Maximum shift of a host atom, gap between filled and empty levels and outward shift of the neighbours for a set of point defects in crystals that contain zinc

Listed here are 9 point defects in crystals that contain zinc together with their maximum shift of a host atom, gap between filled and empty levels and outward shift of the neighbours, each obtained from a PBEsol calculation in the unnamed code.

| crystal | crystal structure | defect | max. shift of a host atom (Å) | gap between filled and empty levels (eV) | mean outward shift of neighbours (Å) |
|---|---|---|---|---|---|
| Mg2ZnO3 | P-3m1 | Zn-on-Mg antisite, cell of 24 atoms | 0.03 | 2.6 | 0.021 |
| Mg3ZnO4 | Pm-3m | Zn-on-Mg antisite, cell of 32 atoms | 0.02 | 2.1 | 0.020 |
| ZnS | R3m | S vacancy (site 5 of 5), cell of 29 atoms | 0.52 | 2.0 | -0.259 |
| Zn5Te2S3 | C2 | Te vacancy, cell of 39 atoms | 0.90 | 1.7 | -0.170 |
| Zn3CdO4 | P3m1 | O vacancy (site 2 of 4), cell of 31 atoms | 0.31 | 0.2 | -0.141 |
| SrZnCdAs2 | P3m1 | Zn-on-As antisite (next to 3 Cd and 1 Zn), cell of 45 atoms | 0.07 | 0.0 | -0.058 |
| Mg2Zn3TeSe4 | R3m | Mg vacancy (next to 1 Se and 3 Te), cell of 39 atoms | 0.36 | 0.0 | -0.312 |
| MgZn6Te7 | R3m | Zn vacancy (site 6 of 6), cell of 41 atoms | 0.22 | 0.0 | -0.186 |
| Zn2CdHg2Te5 | Imm2 | Zn vacancy (site 1 of 2), cell of 29 atoms | 0.23 | 0.0 | -0.171 |

Where the maximum shift of a host atom is larger, the outward shift of the neighbours is mostly smaller. Not every pair follows the pattern. For the Te vacancy in Zn5Te2S3 and the Mg vacancy in Mg2Zn3TeSe4, the maximum shifts of a host atom are 0.90 Å and 0.36 Å, so the Te vacancy in Zn5Te2S3 has the larger maximum shift of a host atom, yet the outward shifts of the neighbours are -0.170 Å and -0.312 Å, and the outward shift of the neighbours of the Te vacancy in Zn5Te2S3 is the larger one. The 3 crystals that contain oxygen have a mean outward shift of the neighbours of -0.033 Å, and the others one of -0.193 Å. At 0.021 Å, the outward shift of the neighbours of the Zn-on-Mg antisite in Mg2ZnO3 is the largest listed here. The smallest value, -0.312 Å, is that of the Mg vacancy in Mg2Zn3TeSe4.